Calculated band gap and transverse speed of sound of crystals that contain oxygen

Calculated values of band gap and transverse speed of sound are reported here for 9 crystals that contain oxygen. All calculations used PW91 as implemented in GPAW. The band gaps here come from PW91, which usually gives smaller values than measurement.

\begin{tabular}{lrr}
\hline
crystal & band gap (eV) & transverse speed of sound (km/s) \\
\hline
HgO (wurtzite) & 0.0 & 0.9 \\
HgO (zinc blende) & 0.0 & 0.8 \\
CdO (zinc blende) & 0.0 & 1.7 \\
BaSnO3 (cubic perovskite) & 0.5 & 3.6 \\
ZnO (zinc blende) & 0.7 & 2.7 \\
BaCaSn2O6 (Fm-3m) & 1.0 & 3.8 \\
MgZnO2 (P4/mmm) & 1.5 & 4.2 \\
CaSnO3 (cubic perovskite) & 1.5 & 4.0 \\
MgO (rock salt) & 4.6 & 5.8 \\
\hline
\end{tabular}

Band gap and transverse speed of sound tend to move together here. Crystals with a larger band gap mostly show a higher transverse speed of sound. ZnO and BaSnO3 do not follow this tendency. ZnO has the larger band gap (0.7 eV against 0.5 eV), but its transverse speed of sound is lower (2.7 km/s against 3.6 km/s). Along the series ZnO 2.7 km/s, CdO 1.7 km/s, HgO (zinc blende) 0.8 km/s, where one element moves down its group, the transverse speed of sound falls at each step.